Here are 9 crystals of four elements with their maximum zone-centre phonon frequency without LO shift and Debye temperature. Every value comes from a SevenNet-0 calculation run in SevenNet 0.13.0.

| crystal | max. phonon at Γ, no LO shift (cm⁻¹) | elastic Debye temperature (K) |
|---|---|---|
| SnPb2Te2Se (Imm2) | 115.54 | 158.76 |
| Cd3HgSeS3 (P3m1) | 265.95 | 176.96 |
| Ba2SiN2Cl2 (C2/m) | 1037.61 | 191.30 |
| La2NbVO8 (I-4) | 799.88 | 347.80 |
| ScAlIn2O4 (P-3m1) | 568.65 | 350.93 |
| Cd2SiGeO6 (R3) | 700.89 | 410.77 |
| KLaHf2O6 (Pmm2) | 747.60 | 428.82 |
| GdY3Ti4O12 (Pm) | 527.83 | 468.02 |
| ScAl2InO6 (R3) | 665.49 | 634.93 |

Of all the crystals here, ScAl2InO6 has the highest Debye temperature (634.93 K) and SnPb2Te2Se the lowest (158.76 K). There is no clear trend linking Debye temperature and maximum zone-centre phonon frequency without LO shift among these crystals. On average, the Debye temperature is 440.21 K for the 6 crystals that contain oxygen and 175.67 K for the others.

These calculations say nothing about whether each crystal can be made in practice. Some of them exist only on paper.